### The gap between filled and empty levels and maximum atomic spin moment of point defects in crystals that contain oxygen

Here we compare 10 point defects in crystals that contain oxygen by their gap between filled and empty levels and maximum atomic spin moment. The values are not measured but calculated, with PBE in GPAW with local orbitals. The calculations use structures that had previously been relaxed with PBEsol.

```
crystal	crystal structure	defect	gap between filled and empty levels (eV)	max. spin moment of an atom (μB)
AlGa3O6	Cm	16.7% Zn	0.00	0.10
BAsO4	I-4	Ge-doped, cell of 30 atoms	0.00	0.10
InGaZnO4	R3m	Cd-doped, cell of 28 atoms	0.00	0.14
SiGe2SnO8	C2	Sb-doped, cell of 24 atoms	0.18	0.18
MgZn2O3	Cmc2_1	16.7% N	0.00	0.21
TiSiGe2N4O2	P1	12.5% C	0.91	0.24
ScGaO3	C2/m	16.7% N	0.07	0.29
TiO2	I4_1/amd	Ti vacancy, +2.4% biaxial strain in the (001) plane, cell of 23 atoms	0.06	0.37
TiSiN2O	Cc	25% Cl	0.23	0.39
ZrHfSi2O8	I-4	Si vacancy (site 2 of 2), cell of 23 atoms	0.42	0.43
```

Among the crystals listed, 3 contain titanium. Their maximum atomic spin moment averages 0.33 μB, compared with 0.21 μB for the others. On the whole, the maximum atomic spin moment is larger where the gap between filled and empty levels is larger, though the tendency is not without exceptions. An exception is Sb-doped SiGe2SnO8: its gap between filled and empty levels is larger than that of the Ti vacancy in TiO2 (0.18 eV against 0.06 eV), yet its maximum atomic spin moment is smaller (0.18 μB against 0.37 μB).